**A comparison of maximum atomic spin moment, maximum gap near the Fermi level and defect formation energy for point defects in crystals that contain fluorine**

For this report, the maximum atomic spin moment, maximum gap near the Fermi level and defect formation energy of 9 point defects in crystals that contain fluorine were calculated with PBE using GPAW 26.7.0, and the results are collected in the following table.

| crystal | crystal structure | defect | max. spin moment of an atom (μB) | max. gap near the Fermi level (eV) | defect formation energy (eV) |
|---|---|---|---|---|---|
| Cs4PtIrF12 | P-3m1 | H interstitial, cell of 37 atoms | 0.530 | 0.43 | 0.0 |
| CaCuF4 | I4/mcm | H interstitial, cell of 25 atoms | 0.657 | 2.50 | 0.0 |
| RbBiF6 | R-3 | F vacancy, +2% biaxial strain in the (0001) plane, cell of 23 atoms | 0.180 | 3.42 | 2.2 |
| CdSnF6 | R-3 | Cd vacancy, cell of 31 atoms | 0.158 | 3.94 | 9.3 |
| RbF | P6_3/mmc | Rb vacancy, cell of 31 atoms | 0.079 | 5.03 | 0.2 |
| LuF3 | P-3c1 | F vacancy (next to 6 F and 3 Lu), cell of 23 atoms | 0.092 | 5.20 | 5.9 |
| MgF2 | rutile | Mg vacancy, +1.5% biaxial strain in the (001) plane, cell of 23 atoms | 0.292 | 7.13 | 2.1 |
| CaF2 | fluorite | Ca vacancy, cell of 23 atoms | 0.133 | 7.28 | 13.6 |
| KH3F4 | R-3c | K vacancy, cell of 31 atoms | 0.069 | 7.53 | 7.6 |

The two ends of the range of maximum atomic spin moment are the H interstitial in CaCuF4, with the largest maximum atomic spin moment of 0.657 μB, and the K vacancy in KH3F4, with the smallest maximum atomic spin moment of 0.069 μB. The maximum atomic spin moment and the maximum gap near the Fermi level appear to be inversely linked, since a larger maximum atomic spin moment generally comes with a smaller maximum gap near the Fermi level in this set. An example that breaks the trend is the Mg vacancy in MgF2, whose maximum atomic spin moment of 0.292 μB is larger than the 0.158 μB of the Cd vacancy in CdSnF6, but whose maximum gap near the Fermi level of 7.13 eV is larger than the 3.94 eV of the Cd vacancy in CdSnF6. The same kind of deviation also appears for the Ca vacancy in CaF2 and the Rb vacancy in RbF. Although the Ca vacancy in CaF2 has the larger maximum atomic spin moment, with 0.133 μB compared to 0.079 μB for the Rb vacancy in RbF, its maximum gap near the Fermi level is larger, at 7.28 eV against 5.03 eV. Only neutral defects are considered, and their energies are relative to the pure elements with which atoms are exchanged.